Computed electron affinity and band gap for a set of films that contain aluminium

What follows is a table of electron affinity and band gap for 10 films that contain aluminium, computed with VASP at the HSEsol level. Structural relaxation was done in a separate, earlier step with PBE, and the values here were computed on the resulting structures.

```
crystal           crystal structure    film  electron affinity (eV)  band gap (eV)
Al3As2P(11-20)                 P3m1   4.0 Å                    3.53           2.76
Al5As3P2(11-20)                 R3m   8.0 Å                    4.12           1.88
Sc2AlInN4(11-20)               P3m1   3.5 Å                    2.42           2.78
AlB2N3(100)                    Imm2   6.8 Å                    2.96           3.52
Al2InP2N(11-20)                P3m1   7.5 Å                    3.92           1.86
AlGa2Sb3(100)                  Imm2   4.4 Å                    3.68           1.75
AlN(10-10)                 wurtzite  10.8 Å                    2.75           3.79
AlGaPN(11-20)                   R3m   5.3 Å                    4.38           1.56
AlGa2As3(100)                 I-4m2   6.1 Å                    4.71           0.91
AlInSbP(11-20)                 P3m1   4.3 Å                    3.51           2.38
```

Of all entries, AlGa2As3(100) has the largest electron affinity, at 4.71 eV, while Sc2AlInN4(11-20) has the smallest electron affinity, at 2.42 eV. Across the table, crystals with a larger band gap tend to have a smaller electron affinity, although the trend is not strict. An example that runs the other way is Al5As3P2(11-20), whose band gap of 1.88 eV is larger than the 1.75 eV of AlGa2Sb3(100), while its electron affinity, 4.12 eV, is larger than the 3.68 eV found for AlGa2Sb3(100).